### The density and maximum zone-centre phonon frequency without LO shift of crystals that contain aluminium

Here we compare 14 crystals that contain aluminium by their density and maximum zone-centre phonon frequency without LO shift. The values are not measured but calculated, with PET-OMAD-S in UPET 0.3.1. The mean atomic mass follows from the formula of each crystal and is not among the calculated results.

\begin{tabular}{lrrrr}
\hline
crystal & structure & density (g/cm³) & mean atomic mass (u) & max. phonon at Γ, no LO shift (cm⁻¹) \\
\hline
La2AlPtGe2 & Imm2 & 7.8 & 107.52 & 344.4 \\
AlAgRuW & F-43m & 11.7 & 104.94 & 268.6 \\
AlIn5Sb4As2 & P3m1 & 5.4 & 103.16 & 339.2 \\
AlIn4Sb4P & P4mm & 6.5 & 100.43 & 259.9 \\
AlCuTe2 & P3m1 & 5.3 & 86.43 & 362.5 \\
Al3Ga2Sb4As & R3m & 4.7 & 78.24 & 344.3 \\
AlWN2 & P-6m2 & 10.4 & 59.71 & 704.5 \\
TiAl4W & Amm2 & 6.1 & 56.61 & 364.6 \\
Al7SbAs5P & R3m & 3.6 & 51.16 & 432.1 \\
Al8As7P & Pm & 3.5 & 48.21 & 414.2 \\
MgAl2Se2S2 & I4\_1md & 3.5 & 42.90 & 393.6 \\
YAlGa4N6 & P3m1 & 5.4 & 39.90 & 744.8 \\
YAl2InN4 & C2/m & 6.0 & 39.21 & 644.2 \\
NbAlO4 & C2/c & 5.4 & 30.65 & 759.7 \\
\hline
\end{tabular}

Looking down the column for maximum zone-centre phonon frequency without LO shift, we find the highest value for NbAlO4 (759.7 cm⁻¹) and the lowest for AlIn4Sb4P (259.9 cm⁻¹). There is a tendency for maximum zone-centre phonon frequency without LO shift and mean atomic mass to run in opposite directions: a higher maximum zone-centre phonon frequency without LO shift generally comes with a lower mean atomic mass.

An exception is AlWN2: its maximum zone-centre phonon frequency without LO shift is higher than that of MgAl2Se2S2 (704.5 cm⁻¹ against 393.6 cm⁻¹), yet its mean atomic mass is higher (59.71 u against 42.90 u). Averaged over the 3 crystals that contain nitrogen, the maximum zone-centre phonon frequency without LO shift is 697.8 cm⁻¹. Over the remaining crystals it is 389.4 cm⁻¹.